**Calculated minimum direct gaps for crystals of space group P-4m2**

The table below gives the minimum direct gaps of 8 crystals of space group P-4m2, calculated with B3LYP in VASP 6.6.1. Each structure had already been relaxed with r2SCAN, and these calculations were performed on the resulting geometries. The mean atomic mass listed here requires no calculation beyond averaging the atomic masses in the formula.

```
crystal	mean atomic mass (u)	minimum direct gap (eV)
ScNbO4	34	3.88
Ca4Te3Se	78	3.82
LaNbO4	49	3.79
LuNbO4	55	3.78
Mg4Te3Se	70	3.53
Zn3CdS4	55	3.15
Zn3CdSe4	78	2.28
Zn3CdO4	47	2.18
```

No clear relationship between the mean atomic mass and the minimum direct gap emerges from this table. Descending one group of the periodic table, as in the series Zn3CdO4 2.18 eV, Zn3CdS4 3.15 eV, Zn3CdSe4 2.28 eV, the minimum direct gap changes direction along the way. At 3.88 eV, the minimum direct gap of ScNbO4 exceeds that of every other entry, and at 2.18 eV, the minimum direct gap of Zn3CdO4 is below all the rest. Among the crystals that contain cadmium, 3 in all, the mean minimum direct gap comes to 2.54 eV, whereas the other entries give a mean of 3.76 eV.